**Calculated band gap and effective electron mass for crystals that contain cadmium**

Here we look at 7 crystals that contain cadmium. Their band gap and effective electron mass were calculated with LDA, using VASP, and are given in the table. Before these calculations, the crystal structures had been relaxed with PBE. The mean atomic mass column is simply worked out from each formula.

| crystal | structure | band gap (eV) | mean atomic mass (u) | electron mass (mₑ) |
|---|---|---|---|---|
| VAlCd4O8 | P2/m | 0.4 | 47 | 0.5 |
| Zn2Cd3HgS6 | P3m1 | 0.5 | 72 | 0.1 |
| CdPdO2 | Pmna | 0.7 | 63 | 0.5 |
| V2MnCdO7 | C2 | 0.7 | 35 | 2.3 |
| BaCdSeO | Cmcm | 0.9 | 86 | 0.2 |
| AlInCdO4 | Imma | 1.3 | 45 | 0.2 |
| K3Cd2Cl7 | I4/mmm | 2.2 | 49 | 0.4 |

The largest band gap we found belongs to K3Cd2Cl7, at 2.2 eV. The smallest belongs to VAlCd4O8, at 0.4 eV. Comparing the effective electron mass with the band gap does not show a clear pattern for these crystals.